## Calculated minimum direct gaps for crystals that contain fluorine

Here you will find calculated values of the minimum direct gaps for 9 crystals that contain fluorine. The calculations were done with rSCAN in VASP 6.6.1. The geometries were not relaxed with the method used for the values here, but with PBEsol. The column with the mean atomic mass is derived from the formula of each crystal rather than calculated.

| crystal | structure | mean atomic mass (u) | minimum direct gap (eV) |
|---|---|---|---|
| LiF | rock salt | 12.97 | 10.17 |
| KBe2BO3F2 | R-3c | 17.10 | 6.84 |
| NbGaF8 | Cmmm | 31.46 | 3.83 |
| KAlAgF5 | Pmmm | 33.62 | 3.82 |
| YF3 | P-3m1 | 36.48 | 8.47 |
| CaPdF4 | I4/mcm | 37.08 | 1.40 |
| SnF2 | P4_12_12 | 52.24 | 4.17 |
| CaHgF4 | Cmmm | 52.78 | 3.14 |
| Ag4Cl3F | P4/mmm | 69.60 | 2.47 |

There is a tendency, with some exceptions, for the mean atomic mass to be lower in crystals where the minimum direct gap is larger. YF3 and NbGaF8 go against this tendency. The minimum direct gap of YF3 (8.47 eV) is larger than that of NbGaF8 (3.83 eV), yet its mean atomic mass (36.48 u) is higher than the mean atomic mass of NbGaF8 (31.46 u).